**Computed c-axis product of resistivity and mean free path, Drude plasma energy and volume per atom of crystals of space group R-3m**

The table below lists 12 crystals of space group R-3m together with their c-axis product of resistivity and mean free path, Drude plasma energy and volume per atom, all of which were calculated with r2SCAN in the unnamed code.

\begin{tabular}{lrrr}
\hline
crystal & c-axis product of resistivity and mean free path (×10⁻¹⁶ Ω m²) & Drude plasma energy (eV) & volume per atom (Å³) \\
\hline
Re2W3 & 7.67 & 7.877 & 15.464 \\
ZrHfN2 & 8.96 & 7.868 & 11.835 \\
AlGaAu & 10.09 & 7.983 & 18.341 \\
Ta3Mo2 & 10.49 & 5.643 & 16.932 \\
NiCu & 10.69 & 5.627 & 10.841 \\
YZrN2 & 11.25 & 6.152 & 13.148 \\
ReB2 & 12.68 & 6.188 & 8.875 \\
Hf2C & 13.88 & 4.196 & 16.343 \\
Y2B & 18.75 & 2.754 & 26.642 \\
CuAgSn & 22.96 & 6.407 & 19.278 \\
HfTiC2 & 23.87 & 3.741 & 11.335 \\
Ti2GaC & 40.18 & 4.032 & 13.590 \\
\hline
\end{tabular}

Comparing the volume per atom with the c-axis product of resistivity and mean free path across the table, we find no consistent pattern connecting them. The volume per atom ranges from 8.875 Å³ for ReB2 up to 26.642 Å³ for Y2B, so these two crystals mark the smallest and the largest volume per atom in the table.